Below are the calculated distance to the site's neighbours and change in volume per atom of 14 point defects in crystals that contain sulfur. The calculations used CHGNet 0.3.0 as implemented in the chgnet package.

```
crystal    crystal structure                                             defect  mean distance to neighbours (Å)  change in volume (%)
CuS                 P6_3/mmc                                            16.7% N                           2.0573                 -7.64
BaFe2S4               P6_322                         Ni-doped, cell of 28 atoms                           2.1726                 -4.23
Cu2ZnSnS4                I-4                         Ru-doped, cell of 32 atoms                           2.2372                 -2.36
CuInS2                 I-42d                         Ir-doped, cell of 40 atoms                           2.2925                 -1.90
KCrS2                   R-3m                                             25% Sr                           3.0584                 -1.27
PdS                   P4_2/m                         Cu-doped, cell of 32 atoms                           2.3487                 -0.08
ZnS                   P6_3mc                         Al-doped, cell of 32 atoms                           2.3056                 -0.08
TlBiS2                  R-3m  7.14% P, +1.5% biaxial strain in the (0001) plane                           3.0346                 -0.05
MgS                rock salt                                           6.25% As                           2.7296                  0.98
Cd3Se2S                 P3m1                                           8.33% Br                           2.9427                  1.00
Zn5HgTeS5               P3m1                         Cd-doped, cell of 36 atoms                           2.5180                  1.39
Li2S            antifluorite                                           7.69% Cl                           2.6336                  1.68
V2In2S3O3                 C2                                           16.7% Cl                           2.8298                  1.75
KBiS2                   R-3m                         Sb-doped, cell of 28 atoms                           3.3567                  3.72
```

Of all the entries, Sb-doped KBiS2 reaches the largest distance to the site's neighbours and CuS with 16.7% N the smallest, with 3.3567 Å and 2.0573 Å respectively. There is a general tendency for a larger distance to the site's neighbours to go with a larger change in volume per atom. A departure from this pattern is seen for KCrS2 with 25% Sr and Cd-doped Zn5HgTeS5. Their distances to the site's neighbours are 3.0584 Å and 2.5180 Å, so KCrS2 with 25% Sr has the larger distance to the site's neighbours, but the changes in volume per atom are -1.27 % and 1.39 %, so the change in volume per atom of KCrS2 with 25% Sr is smaller. The 3 crystals that contain copper have a mean distance to the site's neighbours of 2.1957 Å, compared with 2.7209 Å for the others.